### Crystals that contain oxygen, with calculated band gaps

The table below lists band gaps for 10 crystals that contain oxygen, calculated with r2SCAN+rVV10 in VASP 6.6.1. Structural relaxation had been carried out earlier with r2SCAN, not with the method of these calculations. The mean atomic mass requires no calculation of the kind described here. It is fixed by the formula.

```
crystal     structure  mean atomic mass (u)  band gap (eV)
Na2PHO4          P2_1                 17.74           5.64
HfO2         P4_2/nmc                 70.16           5.26
ZrHfO4           Pmmm                 55.62           4.06
HfTi2Pb3O9       Cmmm                 69.32           2.45
CaSn2PbO6        Pmm2                 58.07           2.17
AgPO3            R-3c                 37.37           0.00
Hf3NbO8         P-4m2                 63.03           0.00
Ba2SnPbO6      P4/mmm                 69.66           0.00
ZrNbO4           Pmmm                 41.35           0.00
NbWO5            I4mm                 50.96           0.00
```

The mean atomic mass does not follow the band gap in any evident way here. The mean band gap is 0.00 eV among the 3 crystals that contain niobium and 2.80 eV among the remainder.